Effective hole mass and isotopically pure lattice thermal conductivity at 300 K computed for crystals that contain arsenic

This file covers 12 crystals that contain arsenic. Their effective hole mass and isotopically pure lattice thermal conductivity at 300 K are results of calculations with r2SCAN in the unnamed plane-wave code, not measured values.

| crystal | structure | hole mass (mₑ) | lattice thermal conductivity at 300 K, single isotopes (W/(m K)) |
|---|---|---|---|
| Zn2GeSnAs4 | I-4 | 0.08 | 16.1 |
| GaIn4As2P3 | Imm2 | 0.13 | 20.5 |
| In3AsP2 | P-4m2 | 0.13 | 31.8 |
| Al2In3As5 | R3m | 0.14 | 17.6 |
| In5AsP4 | Imm2 | 0.15 | 38.4 |
| Ga5As4P | Imm2 | 0.18 | 33.3 |
| Ga5AsP4 | Imm2 | 0.25 | 50.3 |
| MgSnAsP | I2_12_12_1 | 0.27 | 13.7 |
| Al5Sb2As3 | Imm2 | 0.31 | 38.4 |
| Al5Sb3As2 | Imm2 | 0.33 | 39.7 |
| Al5SbAs4 | Imm2 | 0.34 | 47.2 |
| Al5AsP4 | Imm2 | 0.45 | 49.1 |

A larger effective hole mass goes, for most of the crystals, with a higher isotopically pure lattice thermal conductivity at 300 K. MgSnAsP and In3AsP2 run against the tendency: with an effective hole mass of 0.27 mₑ against 0.13 mₑ, MgSnAsP has the larger effective hole mass, whereas its isotopically pure lattice thermal conductivity at 300 K, 13.7 W/(m K) against 31.8 W/(m K), is lower. A further exception concerns Al5Sb3As2 and Ga5AsP4. Al5Sb3As2 has the larger effective hole mass (0.33 mₑ against 0.25 mₑ), yet its isotopically pure lattice thermal conductivity at 300 K is lower (39.7 W/(m K) against 50.3 W/(m K)). For Al5AsP4 49.1 W/(m K), Ga5AsP4 50.3 W/(m K), In5AsP4 38.4 W/(m K), where one element descends its group, the isotopically pure lattice thermal conductivity at 300 K follows no single direction.

Calculations of this kind do not show whether all of these crystals can be made. Some of them exist only on paper.